### Calculated substitution energy and maximum gap near the Fermi level of zirconium-doped crystals

The following table gives substitution energy and maximum gap near the Fermi level for each of 10 zirconium-doped crystals, as calculated at the PBEsol level in VASP 6.6.1.

| crystal | crystal structure | defect | substitution energy (eV) | max. gap near the Fermi level (eV) |
|---|---|---|---|---|
| HfSn3O8 | Pmmm | Zr-doped, cell of 24 atoms | −4.9 | 1.8 |
| ScInN2 | R-3m | Zr-doped, +1.6% biaxial strain in the (0001) plane, cell of 28 atoms | −3.5 | 1.5 |
| Ga2In3N5 | Cm | Zr-doped, cell of 30 atoms | −2.8 | 0.5 |
| Ti4Bi2O11 | C2/m | Zr-doped, cell of 34 atoms | −0.6 | 2.2 |
| TiNiSn | half-Heusler | Zr-doped, cell of 24 atoms | −0.3 | 0.4 |
| Ti4Pt4SiGe3 | Amm2 | Zr-doped, cell of 24 atoms | −0.2 | 0.9 |
| GaN | wurtzite | Zr-doped, cell of 36 atoms | 0.1 | 1.9 |
| YScInN3 | P3m1 | Zr-doped, cell of 24 atoms | 0.2 | 0.9 |
| Hf2SiSnO8 | I-4m2 | Zr-doped, cell of 24 atoms | 0.3 | 3.5 |
| LuNiSb | half-Heusler | Zr-doped, cell of 24 atoms | 0.5 | 0.3 |

- Comparing the substitution energy with the maximum gap near the Fermi level across the table reveals no consistent pattern.
- The largest maximum gap near the Fermi level in the table belongs to Zr-doped Hf2SiSnO8, at 3.5 eV, and the smallest to Zr-doped LuNiSb, at 0.3 eV.
- Crystals that contain oxygen, of which there are 3, show a mean maximum gap near the Fermi level of 2.5 eV, while the other crystals average 0.9 eV.

The defect energies are for neutral defects, with atoms exchanged with the pure elements.